LAMMPS 22 Jul 2025 calculations with EAM gave the shear modulus and mean nearest-neighbour distance of the 9 crystals of space group I4/mmm set out in the table.

```
crystal   shear modulus (GPa)  mean nearest-neighbour distance (Å)
Fe4Pt                   86.41                                2.458
Fe2PdPt5                76.73                                2.695
Ta8W                    73.67                                2.831
Ni8W                    72.12                                2.461
Ta4Ag                   59.35                                2.847
Cu5Ag3                  48.69                                2.703
Co4Cu3Ag                45.08                                2.543
Fe2CoPt                 42.96                                2.562
Co2NiAg                 41.60                                2.627
```

No obvious pattern links the shear modulus of these crystals to their mean nearest-neighbour distance.